Crystals that contain selenium with their computed band gaps

We calculated the band gaps for 14 crystals that contain selenium using PBE+D3(BJ) in VASP, and the results are gathered in the table. Be aware that the structures were not relaxed with the same method. The relaxation was done earlier with PBEsol. The mean atomic mass column is derived from the formula and is not a computed property.

```
crystal	mean atomic mass (u)	band gap (eV)
NaLiSe2 (P6_3/mmc)	47	0.229
NaLiSe2 (P3m1)	47	0.361
NaLiAl2Se4 (C222_1)	50	2.633
Zn3SeS2 (P3m1)	57	1.635
GeSeS (P1)	61	1.778
Sn2SeS3 (Imm2)	69	0.664
CuSe (P6_3/mmc)	71	0.000
GaInCu2Se4 (I-4)	78	0.000
ZnCd4Se3S2 (Imm2)	82	0.838
Cu2HgSiSe4 (I-4)	84	0.152
CdSe (rock salt)	96	0.000
Zn2Hg2TeSe3 (Pm)	112	0.000
HgCdSe2 (Cm)	118	0.000
ZnHg2Te2Se (Imm2)	133	0.000
```

- A mean band gap of 1.229 eV is found for the 4 crystals that contain sulfur, against 0.338 eV for the remaining ones.
- Looking down the table, you will see that a lower mean atomic mass mostly comes with a larger band gap, although not in every case.
- Compare GeSeS with NaLiSe2 (P6_3/mmc). The band gap is 1.778 eV for GeSeS and 0.229 eV for NaLiSe2 (P6_3/mmc), so GeSeS has the larger band gap. Even so, its mean atomic mass is higher: 61 u against 47 u.